Films with (11-20) faces: band gap, mean nearest-neighbour distance and electron affinity

The 15 films with (11-20) faces in the following table are characterised by their band gap, mean nearest-neighbour distance and electron affinity, each value being the result of a calculation with PBEsol in VASP 6.6.1.

| crystal | crystal structure | film | band gap (eV) | mean nearest-neighbour distance (Å) | electron affinity (eV) |
|---|---|---|---|---|---|
| Y2ScBiN4(11-20) | – | 8 Å, Bi at the surface | 1.2 | 2.168 | 1.930 |
| YCuSO(11-20) | R3m | 5.7 Å | 1.5 | 2.119 | 2.433 |
| BaAg2S2(11-20) | P-3m1 | 6.5 Å | 1.1 | 2.606 | 2.793 |
| LaGaO3(11-20) | R-3c | 5.5 Å | 3.0 | 1.999 | 3.012 |
| Mg2PCl(11-20) | P-6m2 | 9.0 Å | 1.7 | 2.569 | 3.284 |
| Al2TeC(11-20) | R3m | 7.2 Å | 0.8 | 2.090 | 3.945 |
| Cd2TeSe(11-20) | R3m | 6.7 Å | 1.4 | 2.642 | 4.001 |
| Sn2TeSe(11-20) | R-3m | 8.7 Å | 0.5 | 2.823 | 4.025 |
| Al3Ga5In2N10(11-20) | – | 8 Å, In at the surface | 1.4 | 1.900 | 4.116 |
| AlB4As5(11-20) | R3m | 3.5 Å | 1.3 | 2.018 | 4.181 |
| AlCuTe2(11-20) | P3m1 | 8.5 Å | 1.0 | 2.569 | 4.256 |
| Al3SbAs2(11-20) | P3m1 | 10.3 Å | 0.5 | 2.481 | 4.573 |
| ZnPtAs2(11-20) | R3m | 4.0 Å | 0.3 | 2.395 | 4.607 |
| Al4GaP5(11-20) | R3m | 5.8 Å | 0.4 | 2.340 | 5.226 |
| LiBiO3(11-20) | R-3c | 10.8 Å | 0.2 | 1.958 | 7.142 |

The band gaps range from 0.2 eV for LiBiO3(11-20) up to 3.0 eV for LaGaO3(11-20). The band gap and the electron affinity tend to run in opposite directions: where the band gap is larger, the electron affinity is mostly smaller. The tendency does not hold everywhere. Compared with Y2ScBiN4(11-20), Mg2PCl(11-20) has the larger band gap (1.7 eV against 1.2 eV) but an electron affinity that is larger, 3.284 eV against 1.930 eV. Another departure occurs between AlB4As5(11-20) and Al2TeC(11-20). Here AlB4As5(11-20) combines the larger band gap, 1.3 eV as against 0.8 eV, with an electron affinity of 4.181 eV that is larger than that of Al2TeC(11-20) (3.945 eV).